# Elastic constant C44, Young's modulus, density and elastic constant C11 across crystals of space group F-43m

This brief covers 9 crystals of space group F-43m. For each, it gives elastic constant C44, Young's modulus, density and elastic constant C11. The values come from MACE-MPA-0 calculations run in MACE 0.3.16.

| crystal | C44 (GPa) | Young's modulus (GPa) | density (g/cm³) | C11 (GPa) |
|---|---|---|---|---|
| TiTaIr4 | 112.5 | 253 | 17.286 | 367.7 |
| Hf5GeN8 | 111.0 | 247 | 10.027 | 305.2 |
| AlNiCu2 | 110.8 | 100 | 7.339 | 146.5 |
| AlCo4W | 100.5 | 222 | 10.613 | 300.5 |
| TiAl4W | 90.0 | 221 | 6.213 | 302.0 |
| TiNbCo4 | 74.9 | 181 | 8.228 | 278.5 |
| TiCo4Mo | 69.2 | 165 | 8.573 | 243.3 |
| MgCr4O8 | 46.0 | 108 | 4.096 | 152.8 |
| CaZnRh4O8 | 40.4 | 82 | 6.232 | 173.4 |

The highest elastic constant C11 belongs to TiTaIr4, at 367.7 GPa. The lowest belongs to AlNiCu2, at 146.5 GPa. Sorting by Young's modulus roughly sorts by elastic constant C11 too. The crystals with a higher Young's modulus mostly show a higher elastic constant C11. AlNiCu2 and CaZnRh4O8 form an exception. AlNiCu2 has a higher Young's modulus (100 GPa against 82 GPa). Its elastic constant C11 is lower all the same (146.5 GPa against 173.4 GPa). Mean elastic constant C11: 297.9 GPa for the 4 crystals that contain titanium, 215.7 GPa for all others.